## Computed Poisson's ratio, transverse speed of sound, longitudinal speed of sound and bulk modulus of selected crystals that contain aluminium

For 21 crystals that contain aluminium, the Poisson's ratio, transverse speed of sound, longitudinal speed of sound and bulk modulus given below were obtained from MACE-MPA-0+D3(BJ) calculations performed in MACE. The calculations say nothing about whether all of these crystals can be made, and some of them exist only on paper.

```json
[
  {"crystal": "Sc3AlN4", "structure": "Cmmm", "Poisson's ratio": 0.221, "transverse speed of sound (km/s)": 6.14, "longitudinal speed of sound (km/s)": 10.273, "bulk modulus (GPa)": 237.3},
  {"crystal": "Sc8Al2GaInN12", "structure": "P-1", "Poisson's ratio": 0.236, "transverse speed of sound (km/s)": 5.31, "longitudinal speed of sound (km/s)": 9.037, "bulk modulus (GPa)": 218.5},
  {"crystal": "LaScAl2O6", "structure": "R3", "Poisson's ratio": 0.256, "transverse speed of sound (km/s)": 4.52, "longitudinal speed of sound (km/s)": 7.888, "bulk modulus (GPa)": 185.2},
  {"crystal": "Al5In3O12", "structure": "P1", "Poisson's ratio": 0.281, "transverse speed of sound (km/s)": 4.24, "longitudinal speed of sound (km/s)": 7.689, "bulk modulus (GPa)": 203.4},
  {"crystal": "LiScNbAlO6", "structure": "Pm", "Poisson's ratio": 0.288, "transverse speed of sound (km/s)": 3.71, "longitudinal speed of sound (km/s)": 6.789, "bulk modulus (GPa)": 100.0},
  {"crystal": "GdAl2GaO6", "structure": "R3", "Poisson's ratio": 0.302, "transverse speed of sound (km/s)": 3.69, "longitudinal speed of sound (km/s)": 6.937, "bulk modulus (GPa)": 184.6},
  {"crystal": "GaAlP2", "structure": "P3m1", "Poisson's ratio": 0.300, "transverse speed of sound (km/s)": 3.64, "longitudinal speed of sound (km/s)": 6.820, "bulk modulus (GPa)": 93.3},
  {"crystal": "BaHfAl2O6", "structure": "P4/mmm", "Poisson's ratio": 0.280, "transverse speed of sound (km/s)": 3.63, "longitudinal speed of sound (km/s)": 6.570, "bulk modulus (GPa)": 186.4},
  {"crystal": "GaAlP2", "structure": "Pmn2_1", "Poisson's ratio": 0.304, "transverse speed of sound (km/s)": 3.58, "longitudinal speed of sound (km/s)": 6.744, "bulk modulus (GPa)": 92.5},
  {"crystal": "AlInO3", "structure": "C2/m", "Poisson's ratio": 0.307, "transverse speed of sound (km/s)": 3.53, "longitudinal speed of sound (km/s)": 6.693, "bulk modulus (GPa)": 148.7},
  {"crystal": "Y2AlGaIn2N6", "structure": "Pm", "Poisson's ratio": 0.308, "transverse speed of sound (km/s)": 3.30, "longitudinal speed of sound (km/s)": 6.267, "bulk modulus (GPa)": 168.9},
  {"crystal": "AlGa5In2O12", "structure": "P1", "Poisson's ratio": 0.311, "transverse speed of sound (km/s)": 3.26, "longitudinal speed of sound (km/s)": 6.227, "bulk modulus (GPa)": 142.6},
  {"crystal": "YAlGa2N4", "structure": "Cmm2", "Poisson's ratio": 0.345, "transverse speed of sound (km/s)": 3.16, "longitudinal speed of sound (km/s)": 6.499, "bulk modulus (GPa)": 149.0},
  {"crystal": "Al2SeS2", "structure": "Imm2", "Poisson's ratio": 0.279, "transverse speed of sound (km/s)": 2.87, "longitudinal speed of sound (km/s)": 5.180, "bulk modulus (GPa)": 46.7},
  {"crystal": "Al4As3PO16", "structure": "I-4", "Poisson's ratio": 0.145, "transverse speed of sound (km/s)": 2.65, "longitudinal speed of sound (km/s)": 4.112, "bulk modulus (GPa)": 19.9},
  {"crystal": "Al2Ga3InAs6", "structure": "C222", "Poisson's ratio": 0.314, "transverse speed of sound (km/s)": 2.53, "longitudinal speed of sound (km/s)": 4.861, "bulk modulus (GPa)": 72.6},
  {"crystal": "Al3GaSe6", "structure": "R3", "Poisson's ratio": 0.327, "transverse speed of sound (km/s)": 2.44, "longitudinal speed of sound (km/s)": 4.801, "bulk modulus (GPa)": 76.9},
  {"crystal": "Hf2AlPt2Sb", "structure": "I-42d", "Poisson's ratio": 0.332, "transverse speed of sound (km/s)": 2.24, "longitudinal speed of sound (km/s)": 4.466, "bulk modulus (GPa)": 162.1},
  {"crystal": "AlIn3O4", "structure": "Amm2", "Poisson's ratio": 0.373, "transverse speed of sound (km/s)": 2.15, "longitudinal speed of sound (km/s)": 4.780, "bulk modulus (GPa)": 88.6},
  {"crystal": "AlGaCu2Te2Se2", "structure": "C2", "Poisson's ratio": 0.333, "transverse speed of sound (km/s)": 2.03, "longitudinal speed of sound (km/s)": 4.063, "bulk modulus (GPa)": 60.0},
  {"crystal": "LiAlCd2Te4", "structure": "I-42m", "Poisson's ratio": 0.345, "transverse speed of sound (km/s)": 1.53, "longitudinal speed of sound (km/s)": 3.142, "bulk modulus (GPa)": 33.8}
]
```

With 237.3 GPa, Sc3AlN4 shows the highest bulk modulus of the crystals listed, whereas Al4As3PO16 shows the lowest bulk modulus, 19.9 GPa. A higher longitudinal speed of sound generally goes with a higher bulk modulus in this set. Comparing GaAlP2 (P3m1) with Y2AlGaIn2N6 gives a counterexample. The longitudinal speed of sound of GaAlP2 (P3m1) (6.820 km/s) exceeds that of Y2AlGaIn2N6 (6.267 km/s), while the bulk modulus of GaAlP2 (P3m1) (93.3 GPa) is lower than that of Y2AlGaIn2N6 (168.9 GPa).